**Crystals of three elements: transverse speed of sound, mean nearest-neighbour distance and elastic constant C11**

For 14 crystals of three elements I calculated transverse speed of sound, mean nearest-neighbour distance and elastic constant C11 with PET-MAD-S 1.6. The runs were done in UPET, and the results are in the table.

```json
[
  {"crystal": "NaAgF2 (P3m1)", "transverse speed of sound (km/s)": 1.4, "mean nearest-neighbour distance (Å)": 2.341, "C11 (GPa)": 74},
  {"crystal": "TiAlN2 (P-4m2)", "transverse speed of sound (km/s)": 5.1, "mean nearest-neighbour distance (Å)": 1.925, "C11 (GPa)": 339},
  {"crystal": "Sc4AlN5 (I4/m)", "transverse speed of sound (km/s)": 6.2, "mean nearest-neighbour distance (Å)": 2.139, "C11 (GPa)": 421},
  {"crystal": "V2SeS (P-6m2)", "transverse speed of sound (km/s)": 3.9, "mean nearest-neighbour distance (Å)": 2.406, "C11 (GPa)": 210},
  {"crystal": "SnPb4Te5 (I4/mmm)", "transverse speed of sound (km/s)": 1.6, "mean nearest-neighbour distance (Å)": 3.239, "C11 (GPa)": 65},
  {"crystal": "PtPb3S8 (R-3m)", "transverse speed of sound (km/s)": 1.9, "mean nearest-neighbour distance (Å)": 2.518, "C11 (GPa)": 62},
  {"crystal": "Al5AgTe8 (F-43m)", "transverse speed of sound (km/s)": 1.9, "mean nearest-neighbour distance (Å)": 2.714, "C11 (GPa)": 67},
  {"crystal": "Al4SbAs3 (P-43m)", "transverse speed of sound (km/s)": 3.1, "mean nearest-neighbour distance (Å)": 2.502, "C11 (GPa)": 95},
  {"crystal": "Ga2CS (P3m1)", "transverse speed of sound (km/s)": 3.5, "mean nearest-neighbour distance (Å)": 2.066, "C11 (GPa)": 225},
  {"crystal": "Rb5CuSe3 (P-62m)", "transverse speed of sound (km/s)": 1.4, "mean nearest-neighbour distance (Å)": 2.979, "C11 (GPa)": 29},
  {"crystal": "CuAgCl2 (P4/mmm)", "transverse speed of sound (km/s)": 1.0, "mean nearest-neighbour distance (Å)": 2.674, "C11 (GPa)": 60},
  {"crystal": "Cs2HF (R-3m)", "transverse speed of sound (km/s)": 1.5, "mean nearest-neighbour distance (Å)": 3.055, "C11 (GPa)": 26},
  {"crystal": "Ga3In2Sb5 (R3m)", "transverse speed of sound (km/s)": 2.1, "mean nearest-neighbour distance (Å)": 2.700, "C11 (GPa)": 82},
  {"crystal": "ScGa5N6 (P3m1)", "transverse speed of sound (km/s)": 3.8, "mean nearest-neighbour distance (Å)": 1.960, "C11 (GPa)": 314}
]
```

The highest transverse speed of sound in the table belongs to Sc4AlN5 (6.2 km/s), the lowest to CuAgCl2 (1.0 km/s). Elastic constant C11 tends to follow transverse speed of sound: the entries with a higher transverse speed of sound mostly show a higher elastic constant C11. PtPb3S8 and NaAgF2 do not fit the tendency. The transverse speed of sound of PtPb3S8 is higher (1.9 km/s against 1.4 km/s), while its elastic constant C11 is lower (62 GPa against 74 GPa). The 3 crystals that contain nitrogen have a mean transverse speed of sound of 5.0 km/s, the rest a mean of 2.1 km/s.